### Calculated volume per atom and density for crystals of space group Pa-3

The table below gives the volume per atom and density of 6 crystals of space group Pa-3, as calculated with HISS in the unnamed code. No calculation was needed for the mean atomic mass, since it follows from the formula.

| crystal | mean atomic mass (u) | volume per atom (Å³) | density (g/cm³) |
|---|---|---|---|
| MgO2 | 18.8 | 9.281 | 3.358 |
| PdSe2 | 88.1 | 19.878 | 7.361 |
| PtSe2 | 117.7 | 19.136 | 10.211 |
| PtSb2 | 146.2 | 22.256 | 10.908 |
| PtBi2 | 204.3 | 25.110 | 13.514 |
| PtN2 | 74.4 | 8.970 | 13.767 |

The volume per atom is largest for PtBi2 (25.110 Å³) and smallest for PtN2 (8.970 Å³). The volume per atom and the mean atomic mass broadly rise together: the crystals with a larger volume per atom mostly have a higher mean atomic mass. An exception is seen with MgO2 and PtN2: MgO2 has the larger volume per atom (9.281 Å³ against 8.970 Å³), yet its mean atomic mass (18.8 u) is lower than that of PtN2 (74.4 u).